The table collects SevenNet-l3i5 results from SevenNet 0.13.0 for the formation energy, mean nearest-neighbour distance and shear modulus of 11 crystals that contain magnesium.

```
crystal,structure,formation energy (eV/atom),mean nearest-neighbour distance (Å),shear modulus (GPa)
MgZn2Cd3Te6,P31m,-0.53,2.762,13
MgZnHg2Se4,I-42m,-0.57,2.599,15
Mg5ZnSe6,R3,-1.15,2.551,18
MgZnCdS3,Cmc2_1,-0.94,2.431,20
MgZn3Cu2O6,R3,-1.24,1.983,21
Mg4Te2SeS,P4/mmm,-0.98,2.749,28
Mg2Cu3Au,R-3m,-0.23,2.659,29
MgAgF3,cubic perovskite,-2.54,2.158,36
MgZnO2,Pmc2_1,-2.04,1.992,42
MgZn2CdSn2O8,C2/m,-1.55,2.049,43
Mg2ScGa3O8,R-3m,-2.40,2.015,66
```

Crystals with a higher shear modulus tend to have a lower formation energy, although the trend is not strict. Compared with Mg5ZnSe6, Mg2Cu3Au has a higher shear modulus (29 GPa against 18 GPa) but a higher formation energy (−0.23 eV/atom against −1.15 eV/atom), contrary to the trend. MgZn2CdSn2O8 and MgAgF3 form a further counterexample. Although MgZn2CdSn2O8 has the higher shear modulus (43 GPa versus 36 GPa), it has a higher formation energy, with −1.55 eV/atom against −2.54 eV/atom for MgAgF3.